The table below lists the net spin moment per atom, shear modulus and bulk modulus of 8 crystals of space group Cmmm that contain fluorine, all calculated with PBEsol in VASP.

| crystal | net moment per atom (μB) | shear modulus (GPa) | bulk modulus (GPa) |
|---|---|---|---|
| FeNiF4 | 1.00 | 32.93 | 114.68 |
| MnZnCl2F2 | 0.83 | 26.67 | 78.81 |
| MgMnF4 | 0.83 | 36.32 | 98.61 |
| Li2MnF4 | 0.71 | 22.42 | 67.61 |
| NaCoF4 | 0.67 | 21.36 | 50.21 |
| CdCoF4 | 0.50 | 26.88 | 102.04 |
| MgCoF4 | 0.50 | 42.81 | 109.29 |
| MgNiF4 | 0.33 | 46.20 | 112.31 |

Among these crystals, the highest bulk modulus belongs to FeNiF4 (114.68 GPa) and the lowest bulk modulus to NaCoF4 (50.21 GPa). On the whole, a higher shear modulus goes with a higher bulk modulus in this table. For MgCoF4 and FeNiF4 the tendency does not hold. With 42.81 GPa, the shear modulus of MgCoF4 is higher than the 32.93 GPa of FeNiF4, yet its bulk modulus, 109.29 GPa, is lower than 114.68 GPa. A mean bulk modulus of 106.74 GPa is found for the 3 crystals that contain magnesium, compared with 82.67 GPa for the others.